Lattice parameter a and bulk modulus of crystals of space group Pmmn that contain silicon

Calculations with PET-OMat-S in UPET give the lattice parameter a and bulk modulus of the 6 crystals of space group Pmmn that contain silicon shown in the table. The mean atomic mass is not a result of the calculations. It follows directly from the chemical formula.

| crystal | a (Å) | bulk modulus (GPa) | mean atomic mass (u) |
|---|---|---|---|
| NiPdSi2 | 3.2669 | 159.18 | 55.32 |
| WSiGe | 3.2779 | 185.97 | 94.85 |
| WMoSi4 | 3.2216 | 208.81 | 65.36 |
| TiNiSi2 | 3.8116 | 139.06 | 40.68 |
| TiNbSiGe | 3.5921 | 139.58 | 60.37 |
| TiTaSiGe | 3.6076 | 144.28 | 82.38 |

The bulk modulus ranges from 139.06 GPa for TiNiSi2 to 208.81 GPa for WMoSi4. As a rule, though not without exception, a crystal with a larger lattice parameter a has a lower bulk modulus. An exception: WSiGe has a larger lattice parameter a than NiPdSi2 (3.2779 Å and 3.2669 Å), but the bulk modulus of WSiGe, 185.97 GPa, is higher than that of NiPdSi2, 159.18 GPa.